Here we compare 12 point defects in crystals that contain selenium by their outward shift of the neighbours and maximum shift of a host atom. The values are not measured but calculated, with MACE-MPA-0 in MACE.

```
crystal,crystal structure,defect,mean outward shift of neighbours (Å),max. shift of a host atom (Å)
Cd2SeS,P3m1,"S-on-Cd antisite (next to 4 S), cell of 32 atoms",0.0,0.08
Al2GaInSe6,R3,"Ga-on-Al antisite (site 2 of 2), cell of 40 atoms",0.0,0.04
Cd6TeSe2S3,P3m1,"Cd vacancy (site 1 of 6), cell of 35 atoms",0.0,0.18
Bi2Te2Se,–,"Bi-on-Te antisite, sheet, cell of 35 atoms",0.0,0.05
TaSe2,–,"Se vacancy, sheet, cell of 35 atoms",0.3,0.83
Sn3Pb3Se5S,P3m1,"Pb vacancy (site 2 of 3), cell of 35 atoms",0.1,0.15
Cu3SbSe4,Pmn2_1,"Sb vacancy, cell of 31 atoms",-0.1,0.16
Cd4TeSe3,P3m1,"Se vacancy (site 1 of 3), cell of 31 atoms",-0.1,0.84
Rh3Pb2Se2,R-3m,"Rh-on-Pb antisite (6-fold site), cell of 28 atoms",0.1,0.33
Mo3Se2S4,–,"Mo vacancy (next to 3 S and 3 Se), sheet, cell of 26 atoms",-0.1,0.18
InBiSe3,–,"Se vacancy (next to 3 Bi and 3 In), sheet, cell of 34 atoms",0.1,0.22
PbSe,rock salt,"Se vacancy, cell of 31 atoms",0.1,0.06
```

Looking down the column for maximum shift of a host atom, we find the largest value for the Se vacancy in Cd4TeSe3 (0.84 Å) and the smallest for the Ga-on-Al antisite in Al2GaInSe6 (0.04 Å). Ordering the crystals by outward shift of the neighbours does not bring any evident order to their maximum shift of a host atom.